### Crystals that contain germanium and their Young's modulus, bulk modulus and Poisson's ratio

Below you'll find Young's modulus, bulk modulus and Poisson's ratio for 9 crystals that contain germanium. These are calculated values. I used UPET 0.3.1 with PET-OMAD-S.

```
crystal	structure	Young's modulus (GPa)	bulk modulus (GPa)	Poisson's ratio
Ba3Ge2Pb7	C2/m	35	30.6	0.3111
Ge2Pb2C	Cm	28	31.3	0.3528
MgZnGe2As4	I-4	73	59.0	0.2951
SiGe	rock salt	102	88.7	0.3082
InPd2Ge	Pmn2_1	102	120.3	0.3588
Hf2SiGe	Pmmm	109	124.1	0.3555
Ti3NbSi2Ge2	Pmmm	118	134.4	0.3537
Pt4Si3Ge	Cmc2_1	164	179.9	0.3478
Ta12Si2GeSn	Fm-3	216	187.5	0.3078
```

I looked for a relation between bulk modulus and Poisson's ratio. In this table there isn't a clear one. InPd2Ge has the highest Poisson's ratio, at 0.3588. MgZnGe2As4 has the lowest, at 0.2951.

The calculations say nothing about whether each crystal can be made. Some of them exist only on paper.